Volume per atom, Poisson's ratio and Young's modulus of crystals of four elements

For 7 crystals of four elements, the volume per atom, Poisson's ratio and Young's modulus were computed at the PET-MAD-S 1.6 level with UPET 0.3.1. The results are collected in the table.

```
crystal,structure,volume per atom (Å³),Poisson's ratio,Young's modulus (GPa)
YAlIn2N4,I-42m,14.70,0.34,137
Sr2AuPd3Ge4,C222,20.17,0.33,81
Al2GaIn2N5,R3m,12.62,0.29,216
Zn2GaPN4,I-4,10.59,0.26,271
Y2ScInN4,Pmmm,13.42,0.22,286
Hf2NbVN4,P-6m2,10.54,0.22,447
ZrTiNb4Si12,P2,14.69,0.17,303
```

The Poisson's ratio is mostly lower where the Young's modulus is higher. This tendency is not followed by YAlIn2N4 and Sr2AuPd3Ge4. Although YAlIn2N4 has the higher Young's modulus (137 GPa against 81 GPa), its Poisson's ratio is higher (0.34 against 0.33). Among the crystals listed, Hf2NbVN4 has the highest Young's modulus, at 447 GPa, and Sr2AuPd3Ge4 the lowest, at 81 GPa.